Here are 7 crystals of space group Amm2 with their effective electron mass and band gap. The values come from LDA calculations run in GPAW. Structural relaxation was done separately, with rev-vdW-DF2, before any of these values were calculated. The mean atomic mass isn't a calculated result. It follows directly from the formula.

```
crystal    electron mass (mₑ)  mean atomic mass (u)  band gap (eV)
MoSiH4N2                1.686                    20           1.27
MoSiN2Cl4               1.223                    37           1.58
MoSiBr4N2               1.073                    59           1.38
Ge2SeS                  0.237                    64           0.37
Co2Br5Cl                1.200                    69           0.52
In2ICl                  0.251                    98           0.97
Tl2ICl                  0.491                   143           1.47
```

The mean atomic mass and the effective electron mass tend to move in opposite directions here. Where the mean atomic mass is higher, the effective electron mass is usually smaller. Tl2ICl doesn't fit that tendency. Its mean atomic mass is higher than that of Ge2SeS (143 u against 64 u), yet its effective electron mass is larger (0.491 mₑ against 0.237 mₑ). Split the table by whether the crystals contain molybdenum: the 3 that do average 1.327 mₑ in effective electron mass, the others 0.545 mₑ. Of all the crystals listed, MoSiH4N2 has the largest effective electron mass and Ge2SeS the smallest effective electron mass: 1.686 mₑ and 0.237 mₑ, respectively.

Band gaps calculated with LDA are usually smaller than measured ones.